The table lists Young's modulus and Debye temperature for 9 crystals of four elements, calculated with PBE in GPAW.

```
crystal           Young's modulus (GPa)  elastic Debye temperature (K)
MgZnSiO4 (Imma)                   235.3                          709.4
TaMnAlRh (F-43m)                  291.6                          447.5
Li2TiCu2S4 (Cm)                    58.3                          337.8
Li3LaBiP (P3m1)                    72.0                          282.1
K4ZnAsP (R3m)                      20.8                          194.3
AlGaAg2Te4 (I-4)                   45.0                          186.9
Tl2SnAs2S6 (P-3)                   30.5                          172.5
CsRbCl2O6 (R3m)                    11.8                          148.4
CsSnI2Cl (Pmmm)                    15.5                          112.7
```

In most cases, the Young's modulus increases as the Debye temperature does. MgZnSiO4 departs from this. Its Debye temperature is higher than that of TaMnAlRh (709.4 K against 447.5 K), yet its Young's modulus is lower (235.3 GPa against 291.6 GPa). Of the crystals listed, TaMnAlRh has the highest Young's modulus (291.6 GPa) and CsRbCl2O6 the lowest Young's modulus (11.8 GPa).